Computed mean nearest-neighbour distance, elastic constant C13 and elastic constant C33 of crystals of three elements

I ran SevenNet-0+D3(BJ) calculations in SevenNet 0.13.0 for 12 crystals of three elements, and the table collects the resulting mean nearest-neighbour distance, elastic constant C13 and elastic constant C33.

```
crystal,structure,mean nearest-neighbour distance (Å),C13 (GPa),C33 (GPa)
YAlO3,P3m1,1.989,50.2,66
ZrCdO3,R3c,2.110,116.8,195
In6BSb7,R3,2.617,32.9,61
LiBS2,I-42d,2.054,52.9,59
GeSn2Se6,P-31m,2.614,9.3,13
CdCS3,R-3c,1.906,45.2,54
Ca2NF,P-3m1,2.437,14.9,169
Zr2N2O,I4/mmm,2.054,124.0,253
CdH2O2,P-3m1,1.246,24.1,61
KTaO2,P6_3/mmc,2.284,72.2,175
MgPbO2,P4mm,2.100,12.9,22
LuScO3,R-3c,2.020,74.0,148
```

The elastic constant C33 is highest for Zr2N2O, with 253 GPa, and lowest for GeSn2Se6, with 13 GPa. Crystals with a higher elastic constant C13 tend to have a higher elastic constant C33 as well, though this is a tendency rather than a strict rule. LiBS2 goes against this. Its elastic constant C13 is higher than that of Ca2NF (52.9 GPa against 14.9 GPa), yet its elastic constant C33 is lower (59 GPa against 169 GPa).